This entry holds the distance to the site's neighbours, substitution energy and change in volume per atom of 12 point defects in crystals that contain molybdenum, as calculated with PET-OMat-S+D3(BJ) in UPET.

| crystal | crystal structure | defect | mean distance to neighbours (Å) | substitution energy (eV) | change in volume (%) |
|---|---|---|---|---|---|
| MoS2 | P6_3/mmc | Bi-doped, +3.6% biaxial strain in the (0001) plane, cell of 24 atoms | 2.848 | 1.9 | 2.20 |
| WMo3Se4S4 | P3m1 | Sb-doped, cell of 36 atoms | 2.739 | 4.7 | 1.97 |
| Mo4SeS7 | P3m1 | In-doped, cell of 48 atoms | 2.621 | 4.6 | 1.37 |
| WMoSe2S2 | P3m1 | Br-doped, cell of 24 atoms | 2.586 | 0.9 | 1.08 |
| MoSeS | P-6m2 | Ta-doped, cell of 24 atoms | 2.442 | -0.8 | 0.55 |
| MoSe2 | P6_3/mmc | Sb-doped, +3% biaxial strain in the (0001) plane, cell of 24 atoms | 2.720 | 4.0 | 0.53 |
| Mo4TeSe3S4 | P3m1 | Ta-doped, cell of 36 atoms | 2.589 | -0.3 | 0.29 |
| Mo2SeS3 | P-3m1 | Cl-doped, cell of 36 atoms | 2.474 | 0.5 | 0.16 |
| WMoSe4 | P-6m2 | Re-doped, cell of 24 atoms | 2.519 | 1.3 | -0.11 |
| Mo2TeSe3 | P3m1 | V-doped, cell of 24 atoms | 2.574 | -0.1 | -0.39 |
| Mo4Te3SeS4 | Cm | V-doped, cell of 24 atoms | 2.413 | -0.3 | -1.16 |
| MoSnS4 | P-6m2 | Cu-doped, cell of 24 atoms | 2.420 | 1.0 | -3.12 |

The highest substitution energy in the table belongs to Sb-doped WMo3Se4S4 (4.7 eV), the lowest to Ta-doped MoSeS (-0.8 eV). In most pairs of crystals, the one with the larger distance to the site's neighbours also has the higher substitution energy. For Ta-doped Mo4TeSe3S4 and Cu-doped MoSnS4 the order is different: Ta-doped Mo4TeSe3S4 has the larger distance to the site's neighbours (2.589 Å versus 2.420 Å), while its substitution energy (-0.3 eV) is lower than that of Cu-doped MoSnS4 (1.0 eV). All defects are taken as neutral. Their energies refer to atoms exchanged with the pure elements.